For 14 films that contain arsenic, the band gap and ionisation energy were calculated with r2SCAN, using the unnamed plane-wave code, and are summarised in the table.

| crystal | crystal structure | film | band gap (eV) | ionisation energy (eV) |
|---|---|---|---|---|
| CoAs2O6(11-20) | P-31m | 4.8 Å | 1.342 | 6.994 |
| Al3SbAs2(11-20) | P3m1 | 4.1 Å | 2.130 | 5.743 |
| GaAlAs2(100) | Pmn2_1 | 8.1 Å | 1.419 | 5.450 |
| GaIn2As3(11-20) | P3m1 | 4.3 Å | 1.871 | 5.398 |
| Al4Sb3As(11-20) | R3m | 6.4 Å | 0.384 | 5.266 |
| Ga2SbAs(11-20) | P3m1 | 6.3 Å | 0.712 | 5.245 |
| In2AsP(110) | I-42d | 17.2 Å | 1.020 | 5.231 |
| CdGeAs2(110) | I-42d | 12.6 Å | 0.856 | 5.230 |
| Ga2In3As5(100) | Imm2 | 6.3 Å | 0.736 | 5.211 |
| In6SbAs2P3(10-10) | P31m | 13.0 Å | 1.167 | 5.154 |
| InAs(110) | zinc blende | 15.1 Å | 0.780 | 5.079 |
| RuAs2(010) | Pnnm | 6.2 Å | 0.226 | 5.073 |
| BaCd2As2(10-11) | P-3m1 | 10.4 Å | 0.663 | 4.574 |
| Rb3As(0001) | P6_3/mmc | 5.4 Å | 0.290 | 1.888 |

A higher ionisation energy mostly goes with a larger band gap. An exception is seen for Al4Sb3As(11-20) and In6SbAs2P3(10-10): Al4Sb3As(11-20) has the higher ionisation energy of the two (5.266 eV against 5.154 eV), yet its band gap is smaller (0.384 eV against 1.167 eV). Although the ionisation energy is almost equal for In6SbAs2P3(10-10) and RuAs2(010) (5.154 eV against 5.073 eV), the band gap differs clearly, at 1.167 eV and 0.226 eV. For Al3SbAs2(11-20), a band gap of 2.130 eV is obtained, the largest in the table. The smallest, 0.226 eV, is obtained for RuAs2(010).